Calculated volume per atom and minimum direct gap for crystals of space group I4/mmm that contain sulfur

Below are the volume per atom and minimum direct gap of 8 crystals of space group I4/mmm that contain sulfur. Each value comes from an r2SCAN calculation carried out in GPAW 26.7.0.

\begin{tabular}{lrr}
\hline
crystal & volume per atom (Å³) & minimum direct gap (eV) \\
\hline
MgCu2S2 & 15.6 & 0.7 \\
BaCu2S2 & 19.3 & 0.7 \\
BaAu2S2 & 22.8 & 0.4 \\
BaAg2S2 & 22.9 & 1.4 \\
Na2HgS2 & 26.0 & 2.2 \\
NaAgS & 27.7 & 2.9 \\
InS & 29.0 & 0.7 \\
Pb3Te2S & 32.1 & 0.5 \\
\hline
\end{tabular}

The volume per atom does not follow the minimum direct gap in any clear way here. The minimum direct gap follows no steady trend along BaCu2S2 0.7 eV, BaAg2S2 1.4 eV, BaAu2S2 0.4 eV, although only one element changes, down its group. At 2.9 eV, the minimum direct gap of NaAgS is the largest in the table. At the other end stands BaAu2S2, whose minimum direct gap of 0.4 eV is the smallest.